## Comparison of crystals of space group R3m by calculated volume per atom and density

Listed below are the volume per atom and density of 9 crystals of space group R3m, as calculated with r2SCAN in the unnamed code.

\begin{tabular}{lrr}
\hline
crystal & volume per atom (Å³) & density (g/cm³) \\
\hline
Ta3Co7Mo3 & 12.858 & 12.350 \\
ScZnTlO4 & 13.162 & 6.826 \\
GaInBiAs & 30.409 & 6.395 \\
ZnSnO2 & 14.907 & 6.018 \\
ZnCdTeSe & 28.735 & 5.553 \\
In4SbAs2P & 29.404 & 5.378 \\
Ga4P3N & 17.975 & 4.455 \\
Si2Ge2Sn & 23.958 & 4.438 \\
B5As2PN2 & 10.160 & 4.296 \\
\hline
\end{tabular}

A clear correlation between volume per atom and density is not found in the present data. Density is obtained as the ratio of the mean atomic mass to the volume per atom. For masses in u and volumes in Å³, a factor of 1.6605 converts the result to g/cm³. Values of the volume per atom range from 10.160 Å³ for B5As2PN2 to 30.409 Å³ for GaInBiAs.